Using SevenNet at the SevenNet-l3i5 level, the elastic constant C44, lattice parameter a and elastic constant C11 were obtained for 7 crystals of space group I4/mmm that contain gallium. They are listed below.

| crystal | C44 (GPa) | a (Å) | C11 (GPa) |
|---|---|---|---|
| Cr2Ga | 61.00 | 2.95 | 162.38 |
| Sc2GaN3 | 134.82 | 3.18 | 358.67 |
| Sc4GaN5 | 136.77 | 3.19 | 368.87 |
| TaGa2Ni | 13.59 | 3.85 | 147.22 |
| CeGa2Ir2 | 25.80 | 4.34 | 166.52 |
| YSc2GaN4 | 114.31 | 4.65 | 316.72 |
| Y2ScGaN4 | 102.28 | 4.70 | 309.92 |

The elastic constant C44 does not follow the lattice parameter a in any evident way in these data. Y2ScGaN4 has the largest lattice parameter a in the table (4.70 Å) and Cr2Ga the smallest (2.95 Å).